The table below lists the change in volume per atom, distance to the site's neighbours and maximum gap near the Fermi level of 6 arsenic-doped crystals, calculated with LDA in SIESTA 5.4.2.

```
crystal,crystal structure,defect,change in volume (%),mean distance to neighbours (Å),max. gap near the Fermi level (eV)
GeSb2Se4,R3m,"As-doped, cell of 28 atoms",-1.05,2.91,0.242
W3MoTe4Se4,Pmm2,"As-doped, cell of 24 atoms",-2.17,2.52,0.393
W2TeSe2S,P3m1,"As-doped, cell of 24 atoms",-0.67,2.56,0.428
CdS,zinc blende,"As-doped, cell of 32 atoms",0.64,2.53,0.873
Mg4TeSe3,P-43m,"As-doped, cell of 32 atoms",0.19,2.59,1.591
Mg3SeS2,P3m1,"As-doped, cell of 24 atoms",1.70,2.59,1.994
```

In the table, As-doped Mg3SeS2 has the largest change in volume per atom and As-doped W3MoTe4Se4 the smallest, with values of 1.70 % and -2.17 % respectively. We can see a general tendency here: where the change in volume per atom is larger, the maximum gap near the Fermi level is mostly larger as well. The tendency does not hold for As-doped GeSb2Se4 and As-doped W3MoTe4Se4. With a larger change in volume per atom (-1.05 % against -2.17 %), As-doped GeSb2Se4 still has a smaller maximum gap near the Fermi level (0.242 eV against 0.393 eV). Among the crystals, 3 contain sulfur. Their change in volume per atom averages 0.56 %, and that of the others averages -1.01 %.